## Bulk modulus, transverse speed of sound, elastic constant C33 and mean nearest-neighbour distance of crystals that contain titanium

For each of 9 crystals that contain titanium, the table shows the bulk modulus, transverse speed of sound, elastic constant C33 and mean nearest-neighbour distance. These figures were computed with MACE-MPA-0, using MACE.

| crystal | structure | bulk modulus (GPa) | transverse speed of sound (km/s) | C33 (GPa) | mean nearest-neighbour distance (Å) |
|---|---|---|---|---|---|
| Sc6TiTe2 | P-62m | 53.4 | 2.3 | 69.50 | 2.92 |
| TiTaCN | P4/mmm | 308.8 | 4.2 | 622.20 | 2.18 |
| TiNb4C2N3 | P-6m2 | 340.9 | 3.9 | 629.56 | 2.23 |
| Ti5SiC6 | P31m | 174.7 | 4.6 | 300.28 | 2.00 |
| TiTaNb2 | P4mm | 134.8 | 1.1 | 148.03 | 2.85 |
| MgTiAl2O6 | P4/mmm | 191.8 | 5.4 | 367.54 | 1.95 |
| Ti3Ta2CuRh4 | P4mm | 193.3 | 2.3 | 273.59 | 2.71 |
| Hf2TiC2N | I4mm | 275.0 | 4.3 | 584.53 | 2.21 |
| HfTiCN | P-6m2 | 237.8 | 3.8 | 472.16 | 2.21 |

The elastic constant C33 ranges from 69.50 GPa for Sc6TiTe2 to 629.56 GPa for TiNb4C2N3. There is a broad trend in the table. A higher bulk modulus tends to go with a higher elastic constant C33, though not in every case. Not every crystal fits. Ti3Ta2CuRh4 has the higher bulk modulus (193.3 GPa, against 174.7 GPa for Ti5SiC6) but the lower elastic constant C33 (273.59 GPa, against 300.28 GPa). The 4 crystals that contain nitrogen have a mean elastic constant C33 of 577.11 GPa. For the others, the mean is 231.79 GPa.